Density, formation energy and band gap computed for a set of crystals of three elements

For this entry we calculated the density, formation energy and band gap of 6 crystals of three elements, using r2SCAN+D3(BJ)-ATM as implemented in the unnamed plane-wave code. We list the mean atomic mass for reference only, since it comes from the formula and not from the calculations.

\begin{tabular}{lrrrrr}
\hline
crystal & structure & mean atomic mass (u) & density (g/cm³) & formation energy (eV/atom) & band gap (eV) \\
\hline
Hg4TeSe3 & P-43m & 146 & 7.915 & -0.221 & 0.0 \\
GaAuSe2 & I-42d & 106 & 7.269 & -0.370 & 0.0 \\
LaAuSn & P6\_3mc & 152 & 9.674 & -0.970 & 0.0 \\
TiWO4 & P-6m2 & 49 & 7.187 & -2.373 & 0.0 \\
LuYCl6 & C2 & 60 & 3.337 & -2.651 & 5.2 \\
MgTi2O5 & Cmcm & 25 & 3.684 & -3.306 & 3.3 \\
\hline
\end{tabular}

On the whole, the formation energy goes down as the band gap goes up. Expect some exceptions. For LuYCl6 and MgTi2O5 the rule breaks down. The band gap is 5.2 eV for LuYCl6 and 3.3 eV for MgTi2O5, while the formation energy is -2.651 eV/atom for LuYCl6 and -3.306 eV/atom for MgTi2O5, so the formation energy of LuYCl6 is higher. The highest formation energy belongs to Hg4TeSe3, with -0.221 eV/atom, and the lowest formation energy to MgTi2O5, with -3.306 eV/atom.